The minimum direct gap and electron affinity of films that contain sulfur

Calculations with LDA in GPAW supplied the minimum direct gap and electron affinity of the 15 films that contain sulfur shown in the table. The geometries used here come from an earlier relaxation with r2SCAN.

```
crystal         crystal structure    film  minimum direct gap (eV)  electron affinity (eV)
MgS(001)                rock salt  15.5 Å                    2.877                     3.2
Ca3SeS2(11-20)              P-6m2   6.0 Å                    1.742                     2.9
YTlS2(11-20)                 R-3m   7.9 Å                    2.081                     3.3
HfSnS4(110)                  Imma  10.3 Å                    1.040                     5.4
AgGaS2(110)                 I-42d   6.1 Å                    1.960                     4.3
ZrSO(100)                  P4/nmm   7.2 Å                    1.837                     4.4
NaHS(010)                  P2_1/m   9.0 Å                    3.008                     2.7
BPS4(100)                     I-4  10.6 Å                    2.245                     3.2
TlS(101)                   I4/mcm  10.2 Å                    1.194                     4.0
PbS(110)                rock salt  12.5 Å                    1.026                     3.8
CuSiAsS(11-20)                R3m   3.8 Å                    1.296                     4.3
BaAg2SnS4(010)               I222  10.7 Å                    1.137                     4.5
Zn2BeS3(11-20)               P3m1   7.3 Å                    2.835                     3.6
Zn3TeSeS(100)                Imm2   4.0 Å                    2.027                     3.4
SnSeS(110)                   Imma  10.6 Å                    0.465                     5.3
```

- The minimum direct gap ranges from 0.465 eV for SnSeS(110) to 3.008 eV for NaHS(010).
- A larger electron affinity tends to go with a smaller minimum direct gap, although not in every case.
- Take Zn2BeS3(11-20) and Ca3SeS2(11-20). The electron affinity of Zn2BeS3(11-20) is larger, 3.6 eV against 2.9 eV, but its minimum direct gap, 2.835 eV, is larger than that of Ca3SeS2(11-20), 1.742 eV.
- Averaged over the 3 crystals that contain tin, the minimum direct gap is 0.881 eV, compared with 2.011 eV for the remaining entries.